# Values of maximum gap near the Fermi level and defect formation energy for point defects in crystals that contain nitrogen

Listed here are the maximum gap near the Fermi level and defect formation energy of 10 point defects in crystals that contain nitrogen. Each value was computed with PBEsol in Quantum ESPRESSO 7.5.

| crystal | crystal structure | defect | max. gap near the Fermi level (eV) | defect formation energy (eV) |
|---|---|---|---|---|
| Al4InN5 | R3m | N vacancy (site 1 of 5), cell of 39 atoms | 1.783 | 1.5 |
| SiGe5N8 | Pm | Ge interstitial, cell of 29 atoms | 1.632 | 4.5 |
| ScInN2 | P-6m2 | In-on-Sc antisite, cell of 32 atoms | 0.250 | 3.9 |
| ScAlN2 | R-3m | Al-on-Sc antisite, cell of 28 atoms | 1.013 | 1.6 |
| Sc4InN5 | I4/m | N vacancy (next to 1 In and 5 Sc), cell of 29 atoms | 0.444 | 3.0 |
| ScGaN2 | Imma | Ga vacancy (site 1 of 2), cell of 31 atoms | 0.832 | 5.8 |
| YSc4Al2N7 | Cm | Sc vacancy (site 4 of 4), cell of 41 atoms | 0.654 | 9.2 |
| ZnSiN2 | R3m | Zn-on-Si antisite, −1.2% biaxial strain in the (0001) plane, cell of 28 atoms | 1.418 | 1.9 |
| YSc2InN4 | P2/m | In-on-Y antisite, cell of 32 atoms | 0.871 | 4.0 |
| Al5GaN6 | P3m1 | N vacancy (site 1 of 6), cell of 47 atoms | 2.128 | 5.5 |

The defect formation energy is highest for the Sc vacancy in YSc4Al2N7 (9.2 eV) and lowest for the N vacancy in Al4InN5 (1.5 eV). The maximum gap near the Fermi level does not follow the defect formation energy in any clear way.

The energies are for neutral defects. The reference for exchanged atoms is the pure elements.